### Crystals of space group P-3m1 that contain oxygen: density, effective electron mass, band gap and effective hole mass

This table contains 9 crystals of space group P-3m1 that contain oxygen. Their density, effective electron mass, band gap and effective hole mass were computed with PBE in the unnamed plane-wave code.

```
crystal     density (g/cm³)  electron mass (mₑ)  band gap (eV)  hole mass (mₑ)
Sc2O3                 4.084                 0.9          3.425           0.822
HfTiO4                2.928                 1.2          3.486           1.427
MgNb2Pb3O9            7.991                 0.3          2.646           0.490
ZrGe3Sn2O9            5.369                 0.5          2.147           1.814
LaScAl2O6             4.577                 0.4          3.514           1.742
LaSc2BiO6             5.865                 0.5          1.528           1.655
La2ScAl3O9            5.699                 0.9          2.062           0.805
LaLu2BiO6             8.094                 0.5          1.277           1.744
LaGa2BiO6             6.809                 0.5          2.252           2.484
```

With 8.094 g/cm³, the density of LaLu2BiO6 is the highest in the table. That of HfTiO4, 2.928 g/cm³, is the lowest. Crystals with a larger band gap tend to have a lower density. One departure is seen for MgNb2Pb3O9, whose band gap of 2.646 eV is larger than the 2.062 eV of La2ScAl3O9, while its density of 7.991 g/cm³ is higher than the 5.699 g/cm³ of La2ScAl3O9. A mean density of 6.923 g/cm³ is found for the 3 crystals that contain bismuth. The others average 5.108 g/cm³. It cannot be concluded from these calculations that all of the crystals can be made. Some exist only on paper.